Results for longitudinal speed of sound and formation energy of crystals of space group Pm

In the table that follows, 12 crystals of space group Pm are listed together with their longitudinal speed of sound and formation energy, as calculated with SevenNet-0 in SevenNet 0.13.0.

\begin{tabular}{lrr}
\hline
crystal & longitudinal speed of sound (km/s) & formation energy (eV/atom) \\
\hline
Ni3IrSi3Ge & 5.081 & -0.503 \\
ScBiSb2Te3Se3 & 1.813 & -0.539 \\
Co5Ni3Si3Ge5 & 5.433 & -0.375 \\
Ga3InSb2As2 & 3.513 & -0.188 \\
ZrHf2TiSi4 & 5.523 & -0.848 \\
YAl4Ga4InN10 & 7.076 & -0.591 \\
Co2Ni2Si3Ge & 5.920 & -0.483 \\
Ti2TaPd3SiGe2 & 4.569 & -0.679 \\
NiPtIr2Si4 & 4.418 & -0.679 \\
Cu5PdSn2 & 3.956 & -0.115 \\
PdPt7Si7Ge & 3.789 & -0.641 \\
Al6Sb2AsP3 & 5.631 & -0.424 \\
\hline
\end{tabular}

When the entries are compared, no systematic connection is found between the longitudinal speed of sound and the formation energy.